Point defects in crystals that contain arsenic: distance to the site's neighbours, maximum gap near the Fermi level and change in volume per atom

Here we collect 8 point defects in crystals that contain arsenic. For each one the table gives the distance to the site's neighbours, maximum gap near the Fermi level and change in volume per atom, calculated with r2SCAN+D3(BJ)-ATM using the unnamed code.

```
crystal     crystal structure                      defect  mean distance to neighbours (Å)  max. gap near the Fermi level (eV)  change in volume (%)
Al2GaAs2P                  Cm  Te-doped, cell of 36 atoms                            2.665                                1.74                   1.8
Zn2Si2As3P                 C2  In-doped, cell of 48 atoms                            2.552                                1.40                   1.4
GaInAsP                    Cm                    16.7% Si                            2.480                                0.89                   0.5
Ga5As4P                    Cm  Si-doped, cell of 50 atoms                            2.368                                1.32                  -0.1
CdSiAs2                 I-42d  Ga-doped, cell of 40 atoms                            2.531                                0.95                  -0.2
In6AsP5                  C222  Mg-doped, cell of 24 atoms                            2.531                                1.06                  -0.6
Ga6AsP5                    Cm  Si-doped, cell of 36 atoms                            2.356                                0.77                  -0.6
Al2Ga2As3P              P-4m2   N-doped, cell of 32 atoms                            2.009                                0.87                  -4.1
```

On the whole, a larger change in volume per atom goes with a larger maximum gap near the Fermi level in this table. Expect some exceptions. Compare GaInAsP with 16.7% Si with Mg-doped In6AsP5: GaInAsP with 16.7% Si has a larger change in volume per atom (0.5 % versus -0.6 %), and still its maximum gap near the Fermi level of 0.89 eV is smaller than the 1.06 eV of Mg-doped In6AsP5. The change in volume per atom ranges from -4.1 % for N-doped Al2Ga2As3P up to 1.8 % for Te-doped Al2GaAs2P.